# Calculated band gaps: crystals of space group Pm

Below are band gaps for 11 crystals of space group Pm. The values were computed with mBJ, using VASP 6.6.1. The crystal structures were relaxed beforehand with r2SCAN. The column of mean atomic mass follows directly from each formula. Whether each crystal can be synthesized is not established by these calculations, and some are known only on paper.

| crystal | band gap (eV) | mean atomic mass (u) |
|---|---|---|
| CdCu4HgSi2O8 | 0.00 | 46.96 |
| GaIn3N4 | 1.12 | 58.78 |
| ScIn3N4 | 1.73 | 55.68 |
| MgCd3O4 | 2.06 | 53.19 |
| Zr3SiGe2N8 | 2.96 | 39.93 |
| ScGa3N4 | 3.44 | 38.77 |
| ScAl3B4N8 | 3.46 | 17.57 |
| LaLuAl2O6 | 3.78 | 46.38 |
| Si4GeSnN8 | 3.98 | 29.70 |
| Sc3Al3Ga2N8 | 4.02 | 29.21 |
| ScAl3N4 | 4.74 | 22.74 |

Band gap: maximum 4.74 eV (ScAl3N4), minimum 0.00 eV (CdCu4HgSi2O8). Mean atomic mass and band gap tend to move in opposite directions: where mean atomic mass is higher, band gap is mostly smaller. ScIn3N4 and CdCu4HgSi2O8 depart from this. The mean atomic mass of ScIn3N4 is higher (55.68 u against 46.96 u), but its band gap is larger (1.73 eV against 0.00 eV). A further exception is LaLuAl2O6. Its mean atomic mass of 46.38 u is higher than that of ScGa3N4 (38.77 u), but its band gap of 3.78 eV is larger than the 3.44 eV of ScGa3N4. With only one element changing down its group, the band gap drops at each step (ScAl3N4 4.74 eV, ScGa3N4 3.44 eV, ScIn3N4 1.73 eV). Mean band gap: 4.00 eV for the 4 crystals that contain aluminium, 2.18 eV for the rest.